**Films with (111) faces: density of states near the Fermi level and work function**

Density of states near the Fermi level and work function, calculated with MS2 in GPAW 26.7.0, for 10 films with (111) faces. Values are below. Geometry came from an earlier relaxation with PBEsol, not with the method used here.

\begin{tabular}{lrrrr}
\hline
crystal & crystal structure & film & DOS within 0.2 eV of the Fermi level (states/eV per atom) & work function (eV) \\
\hline
Pd(111) & – & 11 Å, Pd at the surface & 2.00 & 5.23 \\
Au(111) & fcc & 14.1 Å & 0.29 & 5.29 \\
TiZn3(111) & Cu3Au type & 11.1 Å & 0.74 & 3.91 \\
Fe2Au(111) & – & 7 Å, Fe at the surface & 1.56 & 4.49 \\
TaCo3(111) & Cu3Au type & 4.1 Å & 1.38 & 4.94 \\
Au2Pd3(111) & – & 11 Å, Au at the surface & 1.11 & 5.29 \\
Ru(111) & fcc & 13.0 Å & 1.23 & 5.03 \\
Sc3Zr3Al2(111) & – & 10 Å, Zr at the surface & 1.24 & 4.08 \\
Cu3Au(111) & Cu3Au type & 8.6 Å & 0.29 & 5.00 \\
Cu(111) & – & 8 Å, Cu at the surface & 0.33 & 4.90 \\
\hline
\end{tabular}

Work function shows no clear dependence on density of states near the Fermi level in these rows.